# Crystals that contain calcium compared by density, transverse speed of sound, Young's modulus and elastic constant C44

Listed below are 8 crystals that contain calcium with their density, transverse speed of sound, Young's modulus and elastic constant C44, each worked out in VASP 6.6.1 with PBEsol.

```
crystal	structure	density (g/cm³)	transverse speed of sound (km/s)	Young's modulus (GPa)	C44 (GPa)
CaBe2N2	P-3m1	3.17	6.8	338.4	155.6
Ca6GeO8	Fm-3m	3.55	4.5	180.3	69.8
CaCoNiGe2	I-4m2	6.33	2.9	133.0	62.1
CaPd2Ge2	I4/mmm	7.19	2.0	81.1	34.5
Ca2As	I4/mmm	3.25	3.2	77.3	29.7
CaMn	CsCl type	3.34	2.3	44.7	28.2
Ca2HgSb	Heusler	6.20	1.5	37.0	21.5
Ca2AsH	P4/mmm	3.04	3.3	80.7	21.4
```

The density ranges from 3.04 g/cm³ for Ca2AsH up to 7.19 g/cm³ for CaPd2Ge2. The density and the transverse speed of sound mostly pull in opposite directions here: a higher density usually comes with a lower transverse speed of sound. Not all crystals follow this pattern. The density is higher for Ca6GeO8 (3.55 g/cm³) than for Ca2As (3.25 g/cm³), whereas the transverse speed of sound of Ca6GeO8 (4.5 km/s) is higher than that of Ca2As (3.2 km/s). The mean density is 5.69 g/cm³ among the 3 crystals that contain germanium, compared with 3.80 g/cm³ among the rest.